### Calculated band gap and effective electron mass of crystals that contain tellurium

For 9 crystals that contain tellurium, I computed the band gap and effective electron mass with PySCF at the PBE level, and the results are collected in the following table. The mean atomic mass follows directly from the formula and does not depend on the calculations.

| crystal | structure | band gap (eV) | mean atomic mass (u) | electron mass (mₑ) |
|---|---|---|---|---|
| Cs2Na2TeS | P4mm | 2.005 | 79 | 0.249 |
| BaSrTeO | P4/mmm | 1.349 | 92 | 0.272 |
| Te4Se5 | P1 | 0.615 | 101 | 0.142 |
| Zn3CdTe4 | P3m1 | 0.825 | 102 | 0.073 |
| In2TeSe | Pmn2_1 | 0.631 | 109 | 0.191 |
| KIn2AgTe4 | I-4 | 0.419 | 111 | 0.086 |
| ZnHg2Te3 | C2 | 0.577 | 142 | 0.225 |
| Pb4TeSe2S | Pm | 1.004 | 143 | 0.478 |
| SnPb4Te3SeS | Imm2 | 0.415 | 144 | 0.138 |

The band gap is largest for Cs2Na2TeS and smallest for SnPb4Te3SeS, with values of 2.005 eV and 0.415 eV. A higher mean atomic mass usually goes with a smaller band gap in this table. The tendency does not hold for Pb4TeSe2S and Te4Se5. The mean atomic mass is 143 u for Pb4TeSe2S and 101 u for Te4Se5, so it is higher for Pb4TeSe2S, whereas the band gap of Pb4TeSe2S (1.004 eV) is larger than that of Te4Se5 (0.615 eV).